# Results for crystals that contain arsenic: mean nearest-neighbour distance and maximum zone-centre phonon frequency without LO shift

Using UPET 0.3.1 at the PET-MAD-S 1.6+D3(BJ) level, we calculated the mean nearest-neighbour distance and maximum zone-centre phonon frequency without LO shift of 9 crystals that contain arsenic. The results are tabulated below.

```
crystal,mean nearest-neighbour distance (Å),"max. phonon at Γ, no LO shift (cm⁻¹)"
AsPBr4N2 (Cm),1.9341,1103.5
AlB7As8 (Pmm2),1.9582,950.9
Ga8As7P (P3m1),2.4233,360.9
RuAs2 (Pnnm),2.4430,312.8
Al4GaAs5 (Cm),2.4448,378.4
Al3SbAs2 (Imm2),2.4847,355.4
Al2SbAs (P3m1),2.5131,357.2
In3AsP2 (Imm2),2.5571,325.7
SbAsI6 (R3),2.8863,185.4
```

The mean nearest-neighbour distance ranges from 1.9341 Å for AsPBr4N2 to 2.8863 Å for SbAsI6. There is a broad tendency for a larger mean nearest-neighbour distance to go with a lower maximum zone-centre phonon frequency without LO shift. For Al2SbAs and RuAs2 the pattern is reversed: Al2SbAs has the larger mean nearest-neighbour distance (2.5131 Å vs 2.4430 Å) but the higher maximum zone-centre phonon frequency without LO shift (357.2 cm⁻¹ vs 312.8 cm⁻¹).